# Transverse speed of sound and elastic constant C44 of crystals that contain ruthenium

Calculations with HSE06 in the unnamed plane-wave code give the transverse speed of sound and elastic constant C44 of the 9 crystals that contain ruthenium shown in the table.

```
crystal              transverse speed of sound (km/s)  C44 (GPa)
Nb2Ru (I4/mmm)                                   2.71      74.37
RuSn2 (I4/mcm)                                   2.77      73.03
VRuGe (P-6m2)                                    2.83      43.44
AlRu3W2 (P4/mmm)                                 3.01     157.86
RuGe2 (I4/mcm)                                   3.11      85.30
RuMoGe (P-6m2)                                   3.13      76.40
Al4Co2AgRu (I4/mmm)                              3.92     112.67
Al3Ni2Ru (P4/mmm)                                4.04     110.30
Al4Co2CuRu (I4/mmm)                              4.25     134.55
```

Reading down the elastic constant C44 column, the highest value is that of AlRu3W2, 157.86 GPa, and the lowest value is that of VRuGe, 43.44 GPa. As a rule, though not without exception, a crystal with a higher elastic constant C44 also has a higher transverse speed of sound. Compare AlRu3W2 and Al3Ni2Ru: the elastic constant C44 is 157.86 GPa for AlRu3W2 and 110.30 GPa for Al3Ni2Ru, so AlRu3W2 has the higher elastic constant C44. Its transverse speed of sound, however, is lower: 3.01 km/s against 4.04 km/s. Of the crystals in the table, 4 contain aluminium. Their mean elastic constant C44 is 128.84 GPa, against 70.51 GPa for the others.